# Density, Poisson's ratio and Debye temperature of crystals that contain oxygen

Listed below are 16 crystals that contain oxygen with their density, Poisson's ratio and Debye temperature, all calculated in UPET with PET-OMat-S.

\begin{tabular}{lrrr}
\hline
crystal & density (g/cm³) & Poisson's ratio & elastic Debye temperature (K) \\
\hline
MgO (rock salt) & 3.471 & 0.1951 & 895.9 \\
Li2ScGaO4 (C2/m) & 4.067 & 0.2790 & 568.1 \\
MgCo3O4 (Amm2) & 4.271 & 0.3880 & 364.8 \\
La2ScFeO6 (Pm) & 4.981 & 0.3080 & 369.4 \\
Y2TiMnO6 (P2\_1/m) & 5.203 & 0.3062 & 531.5 \\
HfTi2MoO8 (P2) & 5.404 & 0.3777 & 423.0 \\
FeSbO3 (R3m) & 5.435 & 0.3661 & 282.8 \\
TiSnO4 (Cmmm) & 5.470 & 0.2878 & 602.1 \\
Ga2FeO4 (spinel) & 5.553 & 0.3258 & 509.5 \\
BaSrZr2O6 (Fm-3m) & 5.621 & 0.2482 & 539.9 \\
LiTaO3 (cubic perovskite) & 6.308 & 0.2784 & 577.6 \\
CoSnO3 (R3c) & 6.429 & 0.3090 & 493.3 \\
Fe2RuBiO6 (R3) & 7.184 & 0.3544 & 378.9 \\
Zr3WO8 (P-4m2) & 7.216 & 0.2813 & 535.7 \\
HfNbO4 (Cmmm) & 7.388 & 0.3259 & 477.5 \\
Ir3WO8 (P2/m) & 10.919 & 0.3389 & 432.0 \\
\hline
\end{tabular}

The density and the Poisson's ratio vary here without a clear connection. Of the crystals listed, Ir3WO8 has the highest density, at 10.919 g/cm³, and MgO the lowest, at 3.471 g/cm³.